This page collects the volume per atom, density of states near the Fermi level and formation energy of 10 crystals that contain niobium, as calculated with PBE in SIESTA. The mean atomic mass depends only on the formula, so it is not an outcome of the calculations.

<table>
<tr><th>crystal</th><th>structure</th><th>mean atomic mass (u)</th><th>volume per atom (Å³)</th><th>DOS within 0.2 eV of the Fermi level (states/eV per atom)</th><th>formation energy (eV/atom)</th></tr>
<tr><td>NbAg</td><td>Cmmm</td><td>100.4</td><td>17.8</td><td>0.772</td><td>0.253</td></tr>
<tr><td>Nb3Sn</td><td>Cu3Au type</td><td>99.4</td><td>19.0</td><td>1.040</td><td>−0.052</td></tr>
<tr><td>TaNbSe5</td><td>Pm</td><td>95.5</td><td>28.7</td><td>0.629</td><td>−0.407</td></tr>
<tr><td>Zr7Nb2</td><td>P-6m2</td><td>91.6</td><td>22.1</td><td>1.194</td><td>0.078</td></tr>
<tr><td>Ta2Nb2VN5</td><td>C2/m</td><td>66.9</td><td>10.6</td><td>0.483</td><td>−1.143</td></tr>
<tr><td>NbFe3</td><td>Fm-3m</td><td>65.1</td><td>12.9</td><td>0.633</td><td>−0.062</td></tr>
<tr><td>NbCrWSi6</td><td>I4mm</td><td>55.3</td><td>13.5</td><td>0.242</td><td>−0.365</td></tr>
<tr><td>NbC</td><td>rock salt</td><td>52.5</td><td>11.3</td><td>0.373</td><td>−0.645</td></tr>
<tr><td>NbAl2Ni</td><td>I4/mmm</td><td>51.4</td><td>14.6</td><td>0.858</td><td>−0.167</td></tr>
<tr><td>TiNbMo2N4</td><td>Cm</td><td>48.6</td><td>10.3</td><td>0.473</td><td>−0.972</td></tr>
</table>

Zr7Nb2 has the highest density of states near the Fermi level in the table, at 1.194 states/eV per atom, while NbCrWSi6 has the lowest density of states near the Fermi level, at 0.242 states/eV per atom. A higher formation energy tends to go with a higher density of states near the Fermi level, although not in every case.

This does not hold for NbCrWSi6 and Ta2Nb2VN5. The formation energy of NbCrWSi6 is higher (−0.365 eV/atom against −1.143 eV/atom), but its density of states near the Fermi level of 0.242 states/eV per atom is lower than the 0.483 states/eV per atom of Ta2Nb2VN5. The same happens with NbAg and Nb3Sn: NbAg has the higher formation energy (0.253 eV/atom vs −0.052 eV/atom), while its density of states near the Fermi level (0.772 states/eV per atom) is lower than that of Nb3Sn (1.040 states/eV per atom).